Net spin moment per atom and volume per atom of crystals that contain ruthenium: calculated values

Calculations with PBEsol in VASP were made for 10 crystals that contain ruthenium, and the net spin moment per atom and volume per atom obtained from them are listed below.

| crystal | structure | net moment per atom (μB) | volume per atom (Å³) |
|---|---|---|---|
| GdRu2Ge2 | I4/mmm | 1.4 | 17.473 |
| LaGdRu4Si4 | Cmmm | 0.7 | 16.873 |
| GdRu3 | Cu3Au type | 1.5 | 15.900 |
| Ba3LiRuO6 | R-3c | 0.3 | 15.075 |
| Ni2Pt12Ru | I4/m | 0.2 | 14.362 |
| PrRu3B2 | P6/mmm | 0.2 | 12.783 |
| LaRu2BiO6 | P4/mmm | 0.1 | 12.127 |
| CoRu | P-6m2 | 0.7 | 12.042 |
| AlRuN2 | P-4m2 | 0.1 | 10.789 |
| NbV2RuO8 | Cmmm | 0.0 | 10.214 |

The largest net spin moment per atom in the table was that of GdRu3, 1.5 μB, and the smallest was that of NbV2RuO8, 0.0 μB. The volume per atom and the net spin moment per atom went largely together: a larger volume per atom usually came with a larger net spin moment per atom. This did not hold for Ni2Pt12Ru and CoRu. The volume per atom of Ni2Pt12Ru was larger (14.362 Å³ against 12.042 Å³), while its net spin moment per atom was smaller (0.2 μB against 0.7 μB). The 3 crystals that contain gadolinium had a mean net spin moment per atom of 1.2 μB, the others one of 0.2 μB.

It should be kept in mind that some of these crystals existed only on paper, and calculations of this kind did not establish whether each could be made.